Notes on density and maximum zone-centre phonon frequency without LO shift of crystals that contain boron

The table below lists the density and maximum zone-centre phonon frequency without LO shift of 9 crystals that contain boron, which I calculated with PBE in GPAW 26.7.0.

| crystal | structure | density (g/cm³) | max. phonon at Γ, no LO shift (cm⁻¹) |
|---|---|---|---|
| GaB2SbAs2 | P3m1 | 5.4 | 608 |
| GaBSbAs | R3m | 5.5 | 591 |
| ZrTaB2 | R-3m | 9.2 | 617 |
| LiBSe2 | R3m | 3.9 | 765 |
| InBPN | R3m | 5.0 | 931 |
| AlBSbAs | Pmm2 | 4.6 | 542 |
| InBP2 | P-4m2 | 4.3 | 630 |
| HfB | rock salt | 11.1 | 456 |
| B2PN | P3m1 | 3.1 | 955 |

Of all entries, HfB comes out with the highest density (11.1 g/cm³). The lowest density is that of B2PN, at 3.1 g/cm³. Sorting by maximum zone-centre phonon frequency without LO shift roughly reverses the order by density, since higher maximum zone-centre phonon frequencies without LO shift tend to come with lower densities. ZrTaB2 and AlBSbAs go against this. ZrTaB2 has the higher maximum zone-centre phonon frequency without LO shift of the two, 617 cm⁻¹ compared with 542 cm⁻¹, but its density, 9.2 g/cm³, is higher than the 4.6 g/cm³ of AlBSbAs. For GaB2SbAs2 I get a maximum zone-centre phonon frequency without LO shift of 608 cm⁻¹ and for ZrTaB2 one of 617 cm⁻¹, so nearly the same. Their densities, 5.4 g/cm³ and 9.2 g/cm³, are clearly apart. The 3 crystals that contain phosphorus have a mean density of 4.1 g/cm³, the others one of 6.6 g/cm³.